Below are calculated values for 14 crystals that contain titanium. The table gives the bulk modulus and Debye temperature, computed with CHGNet 0.3.0 in the chgnet package. Unlike the other columns, the mean atomic mass was not calculated. It is taken from the formula.

| crystal | structure | bulk modulus (GPa) | mean atomic mass (u) | elastic Debye temperature (K) |
|---|---|---|---|---|
| TiW2 | Fmmm | 264.43 | 139 | 235 |
| Ba2TiO4 | I4/mmm | 88.00 | 55 | 362 |
| Hf2TiMoO8 | P2 | 143.93 | 52 | 316 |
| Hf2TiNbO8 | P-42m | 210.45 | 52 | 378 |
| Hf2TiNbO8 | Cm | 132.91 | 52 | 295 |
| LiTiWO5 | Amm2 | 80.84 | 40 | 326 |
| Ti2MnSnO6 | R3 | 113.20 | 37 | 410 |
| ZrTiCoNiO6 | R3 | 116.96 | 35 | 410 |
| TiZn2Ni2SiO8 | Imm2 | 146.28 | 32 | 462 |
| TiZnNi3SiO8 | R3m | 135.55 | 32 | 461 |
| Ti2NbVO8 | Immm | 187.03 | 31 | 541 |
| Ti2FeNiO6 | R3 | 134.60 | 31 | 463 |
| Ca3TiCoO6 | R-3c | 102.76 | 29 | 489 |
| TiO2 | rutile | 196.98 | 27 | 708 |

The mean atomic mass and the Debye temperature tend to move in opposite directions. A higher mean atomic mass usually comes with a lower Debye temperature. Ba2TiO4 and Hf2TiMoO8 go against this. Ba2TiO4 has a higher mean atomic mass (55 u against 52 u), yet its Debye temperature is higher (362 K against 316 K). Likewise, Hf2TiNbO8 (P-42m) and LiTiWO5 run against the tendency. For Hf2TiNbO8 (P-42m), the mean atomic mass is 52 u and the Debye temperature is 378 K. For LiTiWO5, the values are 40 u and 326 K. So Hf2TiNbO8 (P-42m) has the higher mean atomic mass but the higher Debye temperature.